Density and volume per atom for crystals that contain carbon

Calculations with PBEsol+D4 in GPAW gave the density and volume per atom shown here. The table contains 8 crystals that contain carbon. The column with the mean atomic mass comes from the formula alone.

```json
[
  {"crystal": "CaC2", "structure": "I4/mmm", "density (g/cm³)": 2.33, "mean atomic mass (u)": 21.4, "volume per atom (Å³)": 15.2},
  {"crystal": "Sc2C", "structure": "antifluorite", "density (g/cm³)": 3.96, "mean atomic mass (u)": 34.0, "volume per atom (Å³)": 14.2},
  {"crystal": "ZrC", "structure": "rock salt", "density (g/cm³)": 6.82, "mean atomic mass (u)": 51.6, "volume per atom (Å³)": 12.6},
  {"crystal": "ZrC", "structure": "NiAs type", "density (g/cm³)": 6.82, "mean atomic mass (u)": 51.6, "volume per atom (Å³)": 12.6},
  {"crystal": "NbC", "structure": "rock salt", "density (g/cm³)": 8.03, "mean atomic mass (u)": 52.5, "volume per atom (Å³)": 10.8},
  {"crystal": "HfC", "structure": "NiAs type", "density (g/cm³)": 13.00, "mean atomic mass (u)": 95.3, "volume per atom (Å³)": 12.2},
  {"crystal": "Ta2CN", "structure": "P4/mmm", "density (g/cm³)": 15.15, "mean atomic mass (u)": 97.0, "volume per atom (Å³)": 10.6},
  {"crystal": "WC", "structure": "WC type", "density (g/cm³)": 15.99, "mean atomic mass (u)": 97.9, "volume per atom (Å³)": 10.2}
]
```

Crystals with a higher mean atomic mass mostly have a smaller volume per atom. This is a tendency, and exceptions occur. HfC and NbC go against this tendency. HfC has the higher mean atomic mass of the two (95.3 u against 52.5 u). Yet its volume per atom is larger (12.2 Å³ against 10.8 Å³). The largest volume per atom in the table belongs to CaC2, at 15.2 Å³. The smallest belongs to WC, at 10.2 Å³.